Here are the calculated volume per atom and density for 13 crystals that contain sulfur, obtained with MACE-MPA-0 in MACE 0.3.16. The mean atomic mass in the table is not a calculated result. It follows from the formula.

```
crystal       structure  mean atomic mass (u)  volume per atom (Å³)  density (g/cm³)
Ba2SrRuS6           R-3                    66                  26.4              4.1
BaZrS3             P3m1                    65                  25.8              4.2
Zn2CdHgS4            Cm                    72                  23.3              5.1
ScAuS2             R-3m                    77                  23.0              5.5
Ga2S3              Imm2                    47                  23.0              3.4
Cu2HgGeS4            P1                    66                  20.8              5.3
Li3PS4            I-42m                    23                  19.7              1.9
Zr3HfS8            R-3m                    59                  18.5              5.3
Cu3S4             Fd-3m                    46                  16.7              4.5
ScCu3S3             R-3                    47                  16.6              4.7
LiTiS2             R-3m                    30                  16.2              3.0
LiNbS2         P6_3/mmc                    41                  16.0              4.3
BaSrPb2S4O16         Pm                    43                  14.3              5.0
```

On the whole, the volume per atom is larger where the mean atomic mass is higher. Not every pair follows the tendency. ScCu3S3 has a higher mean atomic mass than Li3PS4 (47 u against 23 u), yet its volume per atom of 16.6 Å³ is smaller than the 19.7 Å³ of Li3PS4. ScAuS2 and Ba2SrRuS6 do not fit the tendency either. With 77 u, the mean atomic mass of ScAuS2 is higher than the 66 u of Ba2SrRuS6, but the volume per atom of ScAuS2 is smaller, at 23.0 Å³ against 26.4 Å³. Ba2SrRuS6 has the largest volume per atom in the table (26.4 Å³). The smallest volume per atom belongs to BaSrPb2S4O16 (14.3 Å³). Calculations of this kind do not show whether all of these crystals can be made, and some of them exist only on paper.